Below are 14 crystals that contain copper. For each, density of states near the Fermi level, mean nearest-neighbour distance and Fermi velocity were computed with WC in SIESTA 5.4.2.

| crystal | DOS within 0.2 eV of the Fermi level (states/eV per atom) | mean nearest-neighbour distance (Å) | mean Fermi velocity (×10⁵ m/s) |
|---|---|---|---|
| NiCuSb2 (P-3m1) | 0.38 | 2.575 | 7.2 |
| Cu2AgSn (Heusler) | 0.21 | 2.714 | 12.6 |
| CdCuO2 (R3m) | 0.76 | 2.005 | 2.1 |
| CuPtSb2 (P-3m1) | 0.35 | 2.683 | 7.8 |
| CuAu2Sn (Heusler) | 0.26 | 2.824 | 9.5 |
| NiCuAgSn (F-43m) | 0.40 | 2.686 | 8.2 |
| LaCu2 (P6/mmm) | 0.59 | 2.679 | 5.6 |
| Cu3Au (P-6m2) | 0.31 | 2.548 | 10.6 |
| Ti2CuMo (P4/mmm) | 0.98 | 2.675 | 3.2 |
| NiCuRu2 (Pmmm) | 1.13 | 2.537 | 3.4 |
| CuSbTe2 (R-3m) | 0.34 | 2.850 | 8.4 |
| HfZnCu2 (Heusler) | 0.32 | 2.628 | 6.2 |
| ZrCu (CsCl type) | 1.35 | 2.793 | 3.1 |
| GaCuO2 (R3m) | 0.36 | 1.912 | 1.8 |

Crystals with a higher density of states near the Fermi level tend to have a lower Fermi velocity. Exceptions exist. Take NiCuRu2: its density of states near the Fermi level, 1.13 states/eV per atom, is higher than that of GaCuO2, 0.36 states/eV per atom. Yet its Fermi velocity, 3.4 ×10⁵ m/s, is higher than that of GaCuO2, 1.8 ×10⁵ m/s. The density of states near the Fermi level ranges from 0.21 states/eV per atom for Cu2AgSn to 1.35 states/eV per atom for ZrCu.